# Table of mean nearest-neighbour distance and density for crystals that contain selenium

This table holds calculated mean nearest-neighbour distance and density for 11 crystals that contain selenium. The method is SevenNet-0, and the program is SevenNet 0.13.0. Mean atomic mass comes straight from the formula, not from the calculations.

| crystal | mean atomic mass (u) | mean nearest-neighbour distance (Å) | density (g/cm³) |
|---|---|---|---|
| Ag2Au2SeS (Amm2) | 120.1 | 2.48 | 8.6 |
| CdPtSe2 (P-3m1) | 116.4 | 2.84 | 7.2 |
| Cd2Sn2TeSe3 (P4/mmm) | 103.3 | 2.97 | 6.4 |
| Pd7Se2 (P2_1/c) | 100.3 | 2.49 | 10.3 |
| NiPdTeSe (P3m1) | 92.9 | 2.58 | 8.2 |
| Zr3HfSe8 (I-42m) | 90.3 | 2.75 | 6.3 |
| Zn2TeSe (R3m) | 84.3 | 2.54 | 5.3 |
| Zn6CdHgSe8 (Cm) | 83.6 | 2.51 | 5.5 |
| Cu3Se2 (P-42_1m) | 69.7 | 2.46 | 6.5 |
| TiSe (Pnma) | 63.4 | 2.55 | 6.0 |
| NiCuSe2S2 (P2/m) | 57.4 | 2.28 | 5.4 |

- The density ranges from 5.3 g/cm³ for Zn2TeSe up to 10.3 g/cm³ for Pd7Se2.
- Crystals with a higher density mostly have a higher mean atomic mass too.
- Zn2TeSe and TiSe are one counterexample. The density of TiSe (6.0 g/cm³) is higher than that of Zn2TeSe (5.3 g/cm³), but the mean atomic mass of TiSe (63.4 u) is lower than that of Zn2TeSe (84.3 u).
- Zn2TeSe is less dense than TiSe despite its heavier atoms. The whole effect comes from the volume per atom, 26.56 Å³ for Zn2TeSe and 17.60 Å³ for TiSe, because density is mean atomic mass over that volume.
- The density of Zn6CdHgSe8 is 5.5 g/cm³, that of NiCuSe2S2 5.4 g/cm³, close to each other. Yet the mean atomic mass is 83.6 u for Zn6CdHgSe8 and 57.4 u for NiCuSe2S2.